Table lists 13 crystals of three elements with volume per atom and density, calculated with r2SCAN in VASP. Mean atomic mass: taken from the formula, not computed.

```
crystal,structure,volume per atom (Å³),density (g/cm³),mean atomic mass (u)
LiGaTe2,I-42d,30.0,4.59,83.0
Li2TiO3,C2/c,8.6,3.54,18.3
CsSnP,P6_3mc,33.9,4.62,94.2
Ti2Ta3C5,C2/m,10.8,10.76,69.9
CuPtTe2,P4/mmm,21.0,10.17,128.5
CrWO6,P2_1,13.0,5.29,41.5
Nb2Si3C5,R3m,11.8,4.63,33.0
Nb6InPt,Pm-3,17.9,10.06,108.4
KCuP,P6_3/mmc,22.6,3.28,44.5
TlCuSe2,P-4m2,25.8,6.86,106.5
LaCO,C2/m,17.2,5.36,55.6
KBH4,F-43m,12.1,1.24,9.0
YZr4O10,I4/m,11.4,5.97,40.9
```

Where the volume per atom is larger, the mean atomic mass is mostly higher too. LiGaTe2 vs CuPtTe2: the volume per atom of LiGaTe2 is larger (30.0 Å³ vs 21.0 Å³), its mean atomic mass lower (83.0 u vs 128.5 u). Contrary to the trend. Averaged over the 4 crystals that contain oxygen, the volume per atom is 12.6 Å³. Over the rest it is 20.7 Å³.